Comparing crystals that contain nitrogen by mean nearest-neighbour distance and density of states near the Fermi level

Below are 10 crystals that contain nitrogen with their mean nearest-neighbour distance and density of states near the Fermi level, as calculated in VASP 6.6.1 with RPBE.

```
crystal            mean nearest-neighbour distance (Å)  DOS within 0.2 eV of the Fermi level (states/eV per atom)
Ta2N (CdI2 type)                                2.1930                                                        0.4
HfMoN2 (P-6m2)                                  2.2130                                                        0.6
Sc3HfN4 (Pm-3m)                                 2.2721                                                        0.2
Zr2Ti3N5 (I4/mmm)                               2.1622                                                        0.4
Ti2PN (R-3m)                                    2.2499                                                        0.4
Hf2TiNbN4 (I-4m2)                               2.2189                                                        0.4
Hf2TiTaN4 (I-4m2)                               2.2248                                                        0.4
HfNbN2 (P-6m2)                                  2.2539                                                        0.4
W2N (CdI2 type)                                 2.1914                                                        0.7
TiMoN (R3m)                                     2.1012                                                        0.6
```

The mean nearest-neighbour distance ranges from 2.1012 Å for TiMoN up to 2.2721 Å for Sc3HfN4. On the whole, the density of states near the Fermi level and the mean nearest-neighbour distance move in opposite directions: a higher density of states near the Fermi level tends to come with a smaller mean nearest-neighbour distance. The trend breaks for HfMoN2 and Zr2Ti3N5. HfMoN2 has a density of states near the Fermi level of 0.6 states/eV per atom and Zr2Ti3N5 one of 0.4 states/eV per atom, yet the mean nearest-neighbour distance is 2.2130 Å for HfMoN2 and 2.1622 Å for Zr2Ti3N5, so larger for HfMoN2.